The table lists density and band gap for 13 crystals that contain oxygen, all calculated with PBEsol in SIESTA 5.4.2.

| crystal | density (g/cm³) | band gap (eV) |
|---|---|---|
| ZrO2 (C2/m) | 4.617 | 4.30 |
| TiTa2NbO8 (Immm) | 7.655 | 0.00 |
| Sr6GeO8 (Fm-3m) | 4.837 | 1.82 |
| BaCaHf2O6 (P4/mmm) | 7.542 | 3.53 |
| KWO3 (cubic perovskite) | 7.460 | 0.00 |
| Li2AgSbO4 (P-6m2) | 4.867 | 0.00 |
| V2CdHgO7 (C2) | 5.569 | 2.04 |
| MgZn4O5 (R-3m) | 6.286 | 1.50 |
| HfPbO3 (cubic perovskite) | 10.315 | 2.37 |
| TaAlO4 (P-4m2) | 7.749 | 3.01 |
| ScVO4 (I4_1/a) | 4.293 | 2.34 |
| ZrHfTa2O8 (C222) | 7.878 | 0.00 |
| Lu2Ge2O5 (P-3m1) | 7.103 | 0.59 |

Of all entries, HfPbO3 shows the highest density (10.315 g/cm³) and ScVO4 the lowest (4.293 g/cm³). Sorting by density does not put the band gap in any recognisable order. Taking only the 3 crystals that contain hafnium gives a mean density of 8.578 g/cm³. All other entries give 6.044 g/cm³.